Table of shear modulus, elastic constant C11, elastic constant C44 and elastic constant C12 for crystals of two elements

Below are 8 crystals of two elements with their shear modulus, elastic constant C11, elastic constant C44 and elastic constant C12. The values come from calculations with SG4, run in VASP.

```
crystal     structure  shear modulus (GPa)  C11 (GPa)  C44 (GPa)  C12 (GPa)
HgSe      zinc blende                14.14         60      21.85         46
HgS       zinc blende                15.56         70      24.14         54
InSb      zinc blende                20.01         61      26.26         34
InO            I4/mmm                21.67        108      21.55        104
InAs      zinc blende                25.60         78      34.32         45
Mg2C     antifluorite                83.76        287      57.58          1
TeO3             R-3c               101.33        200     164.86        -20
Be2C     antifluorite               238.79        581     214.80         21
```

The elastic constant C44 is highest for Be2C (214.80 GPa) and lowest for InO (21.55 GPa). The elastic constant C44 and the elastic constant C12 tend to run opposite. A higher elastic constant C44 usually comes with a lower elastic constant C12. This does not hold for HgS and HgSe. HgS has the higher elastic constant C44 of the two, 24.14 GPa against 21.85 GPa. Its elastic constant C12 of 54 GPa is higher than the 46 GPa of HgSe.